## Table of Poisson's ratio, transverse speed of sound and elastic constant C13, crystals of space group P4/nmm

This table holds Poisson's ratio, transverse speed of sound and elastic constant C13 for 9 crystals of space group P4/nmm, all calculated in UPET 0.3.1 at the PET-OMat-S level.

| crystal | Poisson's ratio | transverse speed of sound (km/s) | C13 (GPa) |
|---|---|---|---|
| KMgSb | 0.2370 | 2.11 | 13 |
| YTiGa | 0.2960 | 2.50 | 45 |
| NbMoN | 0.2837 | 3.99 | 163 |
| CoAg | 0.3488 | 2.01 | 104 |
| NaCuS | 0.2781 | 2.58 | 33 |
| MnInGe | 0.2134 | 2.33 | 26 |
| SrTiBePb2 | 0.3105 | 1.71 | 33 |
| SrAg2As2 | 0.3697 | 1.63 | 48 |
| LaAgSb2 | 0.2660 | 2.06 | 39 |

The table shows a tendency for elastic constant C13 to follow Poisson's ratio. Crystals with a higher Poisson's ratio mostly have a higher elastic constant C13. Compare SrTiBePb2 and NbMoN: Poisson's ratio is 0.3105 and 0.2837, elastic constant C13 is 33 GPa and 163 GPa. So SrTiBePb2 has the higher Poisson's ratio but the lower elastic constant C13.

SrAg2As2 has the highest Poisson's ratio, 0.3697. MnInGe has the lowest, 0.2134. Averaged over the 3 crystals that contain silver, Poisson's ratio is 0.3282. Over the remaining crystals it is 0.2698.